Below are the density of states near the Fermi level, density and lattice parameter a of 9 crystals with the Heusler structure. They were calculated with PBE. The program was Quantum ESPRESSO. Mean atomic mass comes directly from the formula. The calculations do not produce it.

| crystal | DOS within 0.2 eV of the Fermi level (states/eV per atom) | density (g/cm³) | a (Å) | mean atomic mass (u) |
|---|---|---|---|---|
| LiMg2Hg | 0.258 | 5.44 | 6.7861 | 64 |
| FeRu2Si | 0.638 | 9.24 | 5.9032 | 72 |
| LiAg2Ge | 0.254 | 7.38 | 6.4308 | 74 |
| NbAlRu2 | 0.071 | 9.05 | 6.1829 | 81 |
| LiAg2Sn | 0.238 | 7.67 | 6.6604 | 85 |
| TiNi2Au | 1.030 | 11.00 | 6.0249 | 91 |
| AlRu2W | 1.031 | 11.93 | 6.1260 | 103 |
| LiAg2Pb | 0.252 | 8.88 | 6.8517 | 107 |
| LuInAg2 | 0.354 | 10.17 | 6.9110 | 126 |

As a rule, a higher density goes with a higher density of states near the Fermi level in this table. NbAlRu2 and LiMg2Hg form an exception. NbAlRu2 has the higher density of the two, with 9.05 g/cm³ against 5.44 g/cm³. Its density of states near the Fermi level, however, is lower, with 0.071 states/eV per atom against 0.258 states/eV per atom. The 4 crystals that contain lithium have a mean density of 7.34 g/cm³. The remaining crystals have a mean of 10.28 g/cm³.